# Elastic constant C13, mean nearest-neighbour distance, elastic constant C12 and Debye temperature for a set of crystals that contain tantalum

This table contains calculated values of elastic constant C13, mean nearest-neighbour distance, elastic constant C12 and Debye temperature for 9 crystals that contain tantalum. All calculations were done in the unnamed plane-wave code using PBEsol.

\begin{tabular}{lrrrrr}
\hline
crystal & structure & C13 (GPa) & mean nearest-neighbour distance (Å) & C12 (GPa) & elastic Debye temperature (K) \\
\hline
Ta3W2N5 & P-6m2 & 235.9 & 2.20 & 196.41 & 542.9 \\
TaNbN & P3m1 & 201.5 & 2.15 & 127.79 & 464.4 \\
Ta3Mo & P4/mmm & 178.8 & 2.80 & 193.12 & 255.9 \\
TaNbSi & P3m1 & 153.4 & 2.54 & 123.38 & 262.1 \\
TaNb2 & I4/mmm & 146.9 & 2.83 & 144.44 & 261.8 \\
TaNb6 & I4/mmm & 146.4 & 2.83 & 143.63 & 234.6 \\
Hf2TaWN2 & P4mm & 126.5 & 2.23 & 224.34 & 290.1 \\
TaVCN & P-6m2 & 108.7 & 2.03 & 294.12 & 494.5 \\
TaAl3 & I4/mmm & 58.9 & 2.71 & 102.57 & 521.0 \\
\hline
\end{tabular}

Ta3W2N5 and Hf2TaWN2 differ little in mean nearest-neighbour distance (2.20 Å against 2.23 Å) but clearly in Debye temperature (542.9 K against 290.1 K). The mean nearest-neighbour distance and the Debye temperature tend to change in opposite directions: crystals with a larger mean nearest-neighbour distance mostly have a lower Debye temperature. One exception is Ta3W2N5. Its mean nearest-neighbour distance is larger than that of TaVCN (2.20 Å against 2.03 Å), but its Debye temperature, 542.9 K, is higher than that of TaVCN, 494.5 K.